## Calculated elastic constant C44, lattice parameter c and basal-plane Drude plasma energy of crystals of space group I4/mmm that contain nitrogen

We calculated the elastic constant C44, lattice parameter c and basal-plane Drude plasma energy of 11 crystals of space group I4/mmm that contain nitrogen with PBEsol as implemented in VASP, and the table that follows reports the values obtained.

\begin{tabular}{lrrr}
\hline
crystal & C44 (GPa) & c (Å) & basal-plane Drude plasma energy (eV) \\
\hline
Hf2TiN3 & 130.0 & 13.263 & 8.285 \\
Ti2MoN3 & 97.2 & 12.706 & 8.053 \\
HfTi2CN2 & 178.0 & 12.922 & 6.088 \\
Zr3C2N & 167.2 & 13.913 & 5.270 \\
HfNb2N3 & 71.0 & 13.341 & 9.784 \\
Zr2HfN3 & 124.0 & 13.602 & 8.514 \\
Ti2NbCN2 & 167.3 & 12.852 & 7.325 \\
HfTi2N3 & 146.8 & 12.984 & 7.809 \\
TiNb2N3 & 112.6 & 12.955 & 9.543 \\
HfNb2CN2 & 112.1 & 13.282 & 8.507 \\
Ti3C2N & 197.8 & 12.791 & 5.197 \\
\hline
\end{tabular}

- The basal-plane Drude plasma energy spans a range from 5.197 eV for Ti3C2N up to 9.784 eV for HfNb2N3.
- The basal-plane Drude plasma energy and the elastic constant C44 broadly move in opposite directions, so that crystals whose basal-plane Drude plasma energy is higher usually have a lower elastic constant C44.
- One pair that departs from this trend is Zr2HfN3 and Ti2MoN3. Although the basal-plane Drude plasma energy of Zr2HfN3 is higher (8.514 eV compared with 8.053 eV), its elastic constant C44 of 124.0 GPa is higher than the 97.2 GPa found for Ti2MoN3.
- If only the 5 crystals that contain carbon are considered, the average basal-plane Drude plasma energy is 6.477 eV, whereas the other crystals give an average of 8.665 eV.

The calculations leave open whether each crystal can be made in practice, and some of them exist only on paper.